## Computed ionisation energy and minimum direct gap for single layers

Each of the 9 single layers in the table was calculated with WC using GPAW, and the columns give their ionisation energy and minimum direct gap. The crystal structures used here had been relaxed beforehand with rev-vdW-DF2.

| crystal | ionisation energy (eV) | minimum direct gap (eV) |
|---|---|---|
| CdMoTeO6 | 7.95 | 3.1 |
| As3H5O10 | 7.74 | 3.4 |
| GaSe | 5.64 | 2.0 |
| WSe2 | 5.07 | 1.6 |
| SnBiSbTe4 | 5.06 | 0.9 |
| MoTe2 | 4.94 | 1.1 |
| WTe2 | 4.76 | 1.1 |
| GeSe | 4.62 | 1.1 |
| SnSe | 4.41 | 0.9 |

The ionisation energy and the minimum direct gap go roughly hand in hand: a higher ionisation energy usually comes with a larger minimum direct gap. The trend does not hold for SnBiSbTe4 and GeSe. With 5.06 eV, SnBiSbTe4 has the higher ionisation energy (against 4.62 eV for GeSe), but its minimum direct gap is smaller: 0.9 eV against 1.1 eV.